The table lists electronic permittivity, birefringence and formation energy for 10 crystals of space group I4_1/a. All values were calculated with PBE in VASP.

```
crystal  electronic relative permittivity  birefringence, extraordinary less ordinary index  formation energy (eV/atom)
KIO4                                 2.66                                            0.0345                       -0.75
RbIO4                                2.57                                            0.0236                       -0.75
CaWO4                                3.76                                            0.0165                       -2.65
BaMoO4                               3.45                                           -0.0108                       -2.59
CaSeO4                               3.31                                           -0.0298                       -1.64
YVO4                                 4.97                                           -0.1086                       -3.02
ScTaO4                               5.34                                           -0.1203                       -3.13
ZrHfO4                               5.26                                           -0.1380                       -3.47
Li4HN                                5.24                                           -0.1461                       -0.41
HfTiO4                               5.76                                           -0.2051                       -3.29
```

The formation energy ranges from -3.47 eV/atom for ZrHfO4 to -0.41 eV/atom for Li4HN. Sort the rows by formation energy, and the electronic permittivity mostly falls. Li4HN and BaMoO4 go against this. Li4HN has the higher formation energy (-0.41 eV/atom against -2.59 eV/atom) but the higher electronic permittivity (5.24 against 3.45).